## Table of mean nearest-neighbour distance and surface energy for films that contain niobium

Calculations with PET-OMat-S in UPET gave the mean nearest-neighbour distance and surface energy of 8 films that contain niobium. The table shows the results.

| crystal | crystal structure | film | mean nearest-neighbour distance (Å) | surface energy (J/m²) |
|---|---|---|---|---|
| Nb3ZnNi(110) | I4mm | 4.7 Å | 2.57 | 1.69 |
| NbP(110) | I4_1md | 3.5 Å | 2.49 | 2.04 |
| Ta2NbP3(10-10) | P-62m | 4.9 Å | 2.50 | 2.15 |
| Nb4CN2(100) | I-4m2 | 10.9 Å | 2.15 | 1.47 |
| LiNbO3(11-20) | R3c | 10.3 Å | 1.90 | 0.91 |
| HfTaNbC3(010) | Imm2 | 6.7 Å | 2.21 | 1.40 |
| TiNbRu2(110) | P4/mmm | 8.6 Å | 2.64 | 2.26 |
| Nb2GeS(010) | Imm2 | 3.5 Å | 2.47 | 1.66 |

The surface energy tends to follow the mean nearest-neighbour distance. When the mean nearest-neighbour distance is larger, the surface energy is mostly higher. An exception is Nb3ZnNi(110). Its mean nearest-neighbour distance of 2.57 Å is larger than the 2.49 Å of NbP(110). Its surface energy of 1.69 J/m² is lower than the 2.04 J/m² of NbP(110). Of all crystals here, TiNbRu2(110) has the largest mean nearest-neighbour distance, with 2.64 Å. At the other end is LiNbO3(11-20), with 1.90 Å.